Crystals of four elements: extinction coefficient at 193 nm, reflectance at 589 nm, extinction coefficient at 589 nm and mean nearest-neighbour distance

Calculations with r2SCAN in VASP gave the extinction coefficient at 193 nm, reflectance at 589 nm, extinction coefficient at 589 nm and mean nearest-neighbour distance of the 19 crystals of four elements listed here.

| crystal | extinction coefficient at 193 nm | reflectance at 589 nm (%) | extinction coefficient at 589 nm | mean nearest-neighbour distance (Å) |
|---|---|---|---|---|
| Ba2TaBiO6 (R-3) | 1.51 | 17 | 0.00 | 2.179 |
| GaCd2AgO4 (Ama2) | 0.65 | 12 | 0.37 | 1.993 |
| Sc2AlAg3O6 (C2/m) | 0.99 | 18 | 0.00 | 2.000 |
| Ca12Si3SnO4 (Im-3m) | 1.58 | 28 | 0.81 | 2.562 |
| Sr2ZrTiO6 (P4/mmm) | 0.83 | 16 | 0.00 | 2.151 |
| ScInC3N6 (Cm) | 1.00 | 19 | 0.00 | 1.392 |
| Sc2CuAgS4 (P222_1) | 1.31 | 30 | 0.18 | 2.402 |
| Sr2SiGeO6 (Pmma) | 0.16 | 12 | 0.00 | 1.998 |
| Cu2ZnSnS4 (Ama2) | 1.69 | 23 | 0.62 | 2.302 |
| SrCaSn2O6 (P4/mmm) | 0.47 | 11 | 0.00 | 2.185 |
| CaTa2Bi2O9 (I4/mmm) | 1.68 | 18 | 0.00 | 2.099 |
| ZnIn2SnSb4 (I-42m) | 2.13 | 40 | 1.61 | 2.726 |
| Ca12SiSn3O4 (Im-3m) | 1.59 | 28 | 0.85 | 2.596 |
| CdHgSn2Se2 (Pccm) | 1.61 | 52 | 2.97 | 2.847 |
| SrCaZr2O6 (P4/mmm) | 1.45 | 13 | 0.00 | 2.231 |
| Sr2SiGeO6 (P4/mmm) | 0.12 | 11 | 0.00 | 1.995 |
| ZnBeSi2As4 (I-42m) | 2.77 | 33 | 0.33 | 2.300 |
| ZrSnPb2O6 (P4/mmm) | 1.97 | 19 | 0.00 | 2.214 |
| CuSiPS (R3m) | 2.22 | 31 | 0.44 | 2.159 |

At 2.77, ZnBeSi2As4 showed the highest extinction coefficient at 193 nm of the table. Sr2SiGeO6 (P4/mmm) showed the lowest extinction coefficient at 193 nm, at 0.12. Crystals with a higher reflectance at 589 nm mostly had a higher extinction coefficient at 193 nm as well. Sc2CuAgS4 was an exception when compared with CaTa2Bi2O9. Its reflectance at 589 nm was higher, 30 % against 18 %, and yet its extinction coefficient at 193 nm was lower, 1.31 against 1.68. The 5 crystals that contain strontium had a mean extinction coefficient at 193 nm of 0.61, the others one of 1.62.

Whether each of these crystals can actually be made was not shown by the calculations. Some of them exist only on paper.